**Calculated ionisation energy, band gap, surface energy and mean nearest-neighbour distance for films that contain zinc**

The ionisation energy, band gap, surface energy and mean nearest-neighbour distance in this table come from PBE+D3(BJ) calculations in SIESTA 5.4.2 and cover 6 films that contain zinc.

| crystal | crystal structure | film | ionisation energy (eV) | band gap (eV) | surface energy (J/m²) | mean nearest-neighbour distance (Å) |
|---|---|---|---|---|---|---|
| MgZnO2(10-10) | R-3m | 3.5 Å | 5.105 | 1.519 | 2.1 | 2.008 |
| ZnCdTe2(11-20) | R3m | 9.0 Å | 5.232 | 1.779 | 0.4 | 2.686 |
| ZnCdO2(11-20) | R3m | 5.0 Å | 5.480 | 1.201 | 1.1 | 1.978 |
| ZnSe(10-10) | wurtzite | 10.3 Å | 5.711 | 1.929 | 0.6 | 2.436 |
| ZnHgSeS(11-20) | P3m1 | 6.2 Å | 5.915 | 1.851 | 0.5 | 2.416 |
| CdZnS2(11-20) | R3m | 4.0 Å | 6.159 | 2.615 | 0.5 | 2.347 |

Crystals with a larger mean nearest-neighbour distance mostly have a lower surface energy, though not in every case. One exception is ZnSe(10-10): its mean nearest-neighbour distance is larger than that of CdZnS2(11-20) (2.436 Å against 2.347 Å), yet its surface energy is higher (0.6 J/m² against 0.5 J/m²). Mean nearest-neighbour distance ranges from 1.978 Å for ZnCdO2(11-20) up to 2.686 Å for ZnCdTe2(11-20).